We used CP2K with rev-vdW-DF2 to calculate the shear modulus, density and longitudinal speed of sound of 8 crystals that contain ruthenium, and the table summarizes what came out.

| crystal | structure | shear modulus (GPa) | density (g/cm³) | longitudinal speed of sound (km/s) |
|---|---|---|---|---|
| HfRu | CsCl type | 101.80 | 13.8 | 4.969 |
| RuBi2 | Pnnm | 53.79 | 11.4 | 3.776 |
| GaRu | CsCl type | 90.63 | 10.2 | 5.654 |
| RuSb2 | Pnnm | 75.08 | 8.5 | 4.984 |
| RuSbAs | Pmn2_1 | 87.16 | 8.3 | 5.411 |
| AlRu | CsCl type | 106.15 | 7.8 | 6.654 |
| RuAsP | Pmn2_1 | 120.91 | 7.1 | 6.764 |
| RuS2 | Pa-3 | 126.83 | 6.1 | 7.570 |

There is a general tendency for the longitudinal speed of sound to be lower where the density is higher. HfRu and RuBi2 run against this tendency. Although the density of HfRu is higher, 13.8 g/cm³ as against 11.4 g/cm³, its longitudinal speed of sound (4.969 km/s) is higher than that of RuBi2 (3.776 km/s).